The table lists 7 crystals of space group P6_3/mmc. For each one it gives the elastic constant C44 and shear modulus. All values were calculated with r2SCAN+rVV10 in the unnamed plane-wave code.

| crystal | C44 (GPa) | shear modulus (GPa) |
|---|---|---|
| TaSe2 | 8.8 | 26.4 |
| InSe | 9.0 | 15.1 |
| Pb3BPO3 | 17.3 | 26.2 |
| MoB2 | 235.0 | 237.0 |
| WB2 | 244.5 | 237.4 |
| CrB2 | 251.0 | 258.4 |
| VB2 | 252.8 | 245.5 |

Crystals with a higher shear modulus tend to have a higher elastic constant C44 as well. Compare TaSe2 (shear modulus 26.4 GPa, elastic constant C44 8.8 GPa) with InSe (shear modulus 15.1 GPa, elastic constant C44 9.0 GPa). TaSe2 has the higher shear modulus, yet the lower elastic constant C44.